Calculated band gap and net spin moment per atom are given for 6 crystals that contain oxygen. The calculations used HSE06 and were run in VASP 6.6.1. The calculations were performed on structures previously relaxed with PBEsol.

| crystal | band gap (eV) | net moment per atom (μB) |
|---|---|---|
| La2AlNiO6 (P4/mmm) | 0.00 | 0.0 |
| CoCu3Pd4O8 (R-3m) | 0.00 | 0.4 |
| MnBiO3 (R3) | 1.34 | 0.2 |
| Ba2TaFeO6 (Fm-3m) | 2.72 | 0.5 |
| K2NiO2 (I4/mmm) | 3.61 | 0.4 |
| LiMnPO4 (I-4) | 4.93 | 0.7 |

Crystals with a larger net spin moment per atom tend to have a larger band gap as well, though not in every case. CoCu3Pd4O8 and MnBiO3 do not follow this tendency. CoCu3Pd4O8 has the larger net spin moment per atom (0.4 μB against 0.2 μB), but its band gap (0.00 eV) is smaller than that of MnBiO3 (1.34 eV).